### Minimum direct gaps of crystals that contain zinc: calculated values

The minimum direct gaps of 15 crystals that contain zinc are given below. These values come from calculations with mBJ in VASP. Before these calculations, all structures had been relaxed with PBE. The mean atomic masses require no calculation. They are taken from the formulas.

| crystal | structure | mean atomic mass (u) | minimum direct gap (eV) |
|---|---|---|---|
| NaZnP2HO7 | P-1 | 22 | 7.3 |
| ZnSiO3 | Imm2 | 28 | 4.1 |
| Zn3SiO5 | P4/nmm | 34 | 3.6 |
| Zn3Si2GeN6 | P31m | 34 | 0.6 |
| ZnCdSn2O6 | R3 | 51 | 3.1 |
| Sr2ZnWO6 | P2_1/c | 52 | 4.3 |
| Zn3SeS2 | P3m1 | 57 | 3.0 |
| MgZnSe2 | R3m | 62 | 3.0 |
| Mg2Zn2TeSe3 | Fmm2 | 68 | 2.8 |
| ZnCd2SeS2 | P3m1 | 72 | 2.1 |
| Zn4CdSe5 | I-4m2 | 77 | 2.4 |
| Zn2TeSe | R3m | 84 | 1.8 |
| Zn5Te3Se2 | I-4m2 | 87 | 2.2 |
| ZnCd3Se4 | P-43m | 90 | 2.0 |
| ZnCdTeSe | P3m1 | 96 | 1.9 |

Of all the crystals, NaZnP2HO7 has the largest minimum direct gap, with 7.3 eV. At the other end stands Zn3Si2GeN6, with 0.6 eV. There is a general trend between the minimum direct gap and the mean atomic mass. It is not strict, but a larger minimum direct gap mostly means a lower mean atomic mass. An example against the trend is Zn4CdSe5 compared with Zn3Si2GeN6. With 2.4 eV against 0.6 eV, Zn4CdSe5 has the larger minimum direct gap. Its mean atomic mass, however, is higher: 77 u against 34 u. Some crystals here contain oxygen, namely 5 of them. Their minimum direct gap averages 4.5 eV. The rest average 2.2 eV.